**Overview of basal-plane lattice thermal conductivity at 300 K and band gap for crystals of space group R3m**

Below are 11 crystals of space group R3m with their basal-plane lattice thermal conductivity at 300 K and band gap, as calculated in the unnamed plane-wave code with r2SCAN.

| crystal | basal-plane lattice thermal conductivity at 300 K (W/(m K)) | band gap (eV) |
|---|---|---|
| AlGa4P5 | 65.8 | 1.866 |
| Cd3Hg2Te5 | 1.7 | 0.252 |
| ZnCd4Te3Se2 | 4.1 | 0.724 |
| B5SbAs3P | 299.5 | 0.635 |
| Sc2GaIn2N5 | 5.5 | 2.162 |
| Ga5Sb3P2 | 19.9 | 0.000 |
| In7Sb2As4P | 11.9 | 0.000 |
| Ge11Pb3 | 11.9 | 0.000 |
| AlIn4Sb5 | 13.6 | 0.321 |
| Ga2O3 | 7.7 | 2.701 |
| Zn5Cd2Se7 | 6.6 | 1.321 |

Looking at the 4 crystals that contain gallium, their band gap averages 1.682 eV. The other crystals average 0.465 eV. The basal-plane lattice thermal conductivity at 300 K and the band gap show no obvious trend against each other in this set.